The table below gives the volume per atom, formation energy and density of 11 crystals that contain silicon. All values were calculated with PBE in SIESTA.

```json
[
  {"crystal": "Hf5Si3 (P6_3/mcm)", "volume per atom (Å³)": 18.6, "formation energy (eV/atom)": -0.7514, "density (g/cm³)": 10.9},
  {"crystal": "NiIrSiGe (Pmc2_1)", "volume per atom (Å³)": 14.3, "formation energy (eV/atom)": -0.3577, "density (g/cm³)": 10.2},
  {"crystal": "TaNbWSi6 (I4mm)", "volume per atom (Å³)": 14.4, "formation energy (eV/atom)": -0.4140, "density (g/cm³)": 8.0},
  {"crystal": "Ni2Si (Pnma)", "volume per atom (Å³)": 11.0, "formation energy (eV/atom)": -0.5618, "density (g/cm³)": 7.3},
  {"crystal": "NiPdSi2 (P4mm)", "volume per atom (Å³)": 13.2, "formation energy (eV/atom)": -0.4217, "density (g/cm³)": 7.0},
  {"crystal": "Ti2NiPdSi2 (Pmc2_1)", "volume per atom (Å³)": 14.2, "formation energy (eV/atom)": -0.8413, "density (g/cm³)": 6.2},
  {"crystal": "Ti2Si3Ge (Aem2)", "volume per atom (Å³)": 15.0, "formation energy (eV/atom)": -0.3241, "density (g/cm³)": 4.7},
  {"crystal": "NiSi (P6_3/mmc)", "volume per atom (Å³)": 15.5, "formation energy (eV/atom)": 0.0435, "density (g/cm³)": 4.7},
  {"crystal": "SiGe3 (P6_3mc)", "volume per atom (Å³)": 23.4, "formation energy (eV/atom)": 0.0294, "density (g/cm³)": 4.4},
  {"crystal": "Si3Ge3Sn2 (R3m)", "volume per atom (Å³)": 25.8, "formation energy (eV/atom)": 0.1070, "density (g/cm³)": 4.3},
  {"crystal": "Si2Ge3 (R3m)", "volume per atom (Å³)": 22.8, "formation energy (eV/atom)": 0.0255, "density (g/cm³)": 4.0}
]
```

The formation energy ranges from -0.8413 eV/atom for Ti2NiPdSi2 to 0.1070 eV/atom for Si3Ge3Sn2. Crystals with a higher formation energy mostly have a larger volume per atom as well. Compare NiIrSiGe with Hf5Si3. The formation energy of NiIrSiGe is higher (-0.3577 eV/atom against -0.7514 eV/atom), while its volume per atom is smaller (14.3 Å³ against 18.6 Å³), contrary to the tendency. The mean formation energy is -0.1040 eV/atom for the 5 crystals that contain germanium and -0.4911 eV/atom for all others.